The table below lists the minimum direct gap, volume per atom and density of 7 crystals of three elements, which we calculate with PBE+D3(BJ)+U in VASP 6.6.1.

| crystal | structure | minimum direct gap (eV) | volume per atom (Å³) | density (g/cm³) |
|---|---|---|---|---|
| ZnSiN2 | Pna2_1 | 4.328 | 9.9 | 5.07 |
| ZnSn3O4 | P4mm | 1.341 | 17.0 | 5.91 |
| ZnSnO2 | P4mm | 1.924 | 16.6 | 5.41 |
| MgSnO2 | P4mm | 1.911 | 17.1 | 4.26 |
| AlAuO2 | P6_3/mmc | 1.853 | 11.2 | 9.50 |
| AlCuO2 | P6_3/mmc | 3.352 | 9.9 | 5.11 |
| ZnHgS2 | R3m | 0.529 | 22.2 | 6.16 |

In most cases, a crystal with a larger minimum direct gap has a smaller volume per atom. An exception is ZnSnO2: its minimum direct gap of 1.924 eV is larger than that of AlAuO2 (1.853 eV), while its volume per atom of 16.6 Å³ is larger than that of AlAuO2 (11.2 Å³).